Using SevenNet with SevenNet-l3i5, we computed mean nearest-neighbour distance and formation energy for 19 crystals that contain tin. The values follow. The mean atomic mass is not a calculated result but follows from the formula.

```
crystal,structure,mean nearest-neighbour distance (Å),mean atomic mass (u),formation energy (eV/atom)
SrCaSn2O6,Imm2,2.15,46.1,-2.21
SnO2,Pbcn,2.07,50.2,-1.63
Ni3Sn4,C2/m,2.61,93.0,-0.24
TaGe3Sn4,P3m1,2.62,109.2,0.40
V6NiSn,Pm-3,2.36,60.4,-0.06
Ge4Sn5Pb,R3m,2.69,109.1,0.07
BaSnO3,cubic perovskite,2.27,60.8,-2.18
TiSnPb2O6,Amm2,2.04,67.7,-1.84
Ba3ZrRuSnO9,Amm2,2.22,57.8,-2.37
GeSnO4,F-43m,1.77,42.6,-1.36
Ca2ZrSnO6,P4/mmm,2.22,38.6,-2.58
Si5SnC6,P3m1,1.91,27.6,-0.01
RbLaSn2O6,I-42m,2.21,55.8,-2.04
CoNiAu2Sn4,C2/m,2.64,123.3,-0.19
Mg2Sn3O8,P6_3mc,2.07,41.0,-1.93
SiSn,CsCl type,3.03,73.4,0.45
Hf2SiSnO8,Imm2,1.92,52.6,-2.72
ZnIn2SnO6,R-3,2.11,51.0,-1.47
CoSn,CsCl type,2.73,88.8,0.10
```

SiSn shows the largest mean nearest-neighbour distance here (3.03 Å), while GeSnO4 shows the smallest (1.77 Å). A higher mean atomic mass mostly goes with a larger mean nearest-neighbour distance. One case against the tendency is TiSnPb2O6 versus Ca2ZrSnO6: mean atomic mass 67.7 u against 38.6 u, but mean nearest-neighbour distance 2.04 Å against 2.22 Å, so the mean nearest-neighbour distance of TiSnPb2O6 is smaller.